### Formation energy and density of states at the Fermi level for a set of crystals of two elements

This table holds the formation energy and density of states at the Fermi level of 7 crystals of two elements. All values were computed in the unnamed plane-wave code at the r2SCAN level.

| crystal | structure | formation energy (eV/atom) | DOS at the Fermi level (states/eV per atom) |
|---|---|---|---|
| TaN | WC type | -1.33 | 0.027 |
| TiC | rock salt | -1.04 | 0.133 |
| TaC | rock salt | -0.74 | 0.313 |
| MoN | P6_3/mmc | -0.50 | 0.338 |
| Al7In | R-3m | 0.08 | 0.380 |
| Zr3S | R-3c | -0.86 | 0.547 |
| TiTa | CsCl type | 0.14 | 2.071 |

The formation energy and the density of states at the Fermi level tend to go together. A higher formation energy usually comes with a higher density of states at the Fermi level. Compare MoN and Zr3S: the formation energy is -0.50 eV/atom for MoN and -0.86 eV/atom for Zr3S, while the density of states at the Fermi level is 0.338 states/eV per atom and 0.547 states/eV per atom. So here the higher formation energy goes with the lower density of states at the Fermi level. The formation energy is highest for TiTa (0.14 eV/atom) and lowest for TaN (-1.33 eV/atom).